**Calculated band gap and mean nearest-neighbour distance for crystals that contain selenium**

The table lists band gap and mean nearest-neighbour distance for 14 crystals that contain selenium. All values were calculated with PBE+D3(BJ) in Quantum ESPRESSO 7.5. Some of these crystals exist only on paper. Calculations of this kind do not show which ones can be made.

| crystal | structure | band gap (eV) | mean nearest-neighbour distance (Å) |
|---|---|---|---|
| Se3Cl2 | P2_1/c | 1.557 | 2.321 |
| CuSe | zinc blende | 0.000 | 2.344 |
| LiGaSeS | P-6m2 | 0.000 | 2.372 |
| ZnSe2 | Pa-3 | 0.748 | 2.465 |
| ZnSe | P6_222 | 0.681 | 2.484 |
| GeSe2 | CdI2 type | 0.000 | 2.573 |
| AlAuTeSe | Pmm2 | 0.000 | 2.656 |
| RbMg2AsSe | I-4m2 | 0.595 | 2.668 |
| SrSe2 | I4/mmm | 0.564 | 2.690 |
| Al2Te2Se | R-3m | 0.000 | 2.691 |
| InSe | NiAs type | 0.000 | 2.930 |
| CaSe | rock salt | 1.969 | 2.934 |
| BiSb3Te4Se2 | R3m | 0.174 | 2.985 |
| BaSe | rock salt | 1.919 | 3.296 |

Across these rows, mean nearest-neighbour distance and band gap vary without a clear pattern. Compare InSe (mean nearest-neighbour distance 2.930 Å, band gap 0.000 eV) with CaSe (mean nearest-neighbour distance 2.934 Å, band gap 1.969 eV). The mean nearest-neighbour distance is nearly equal, the band gap is not.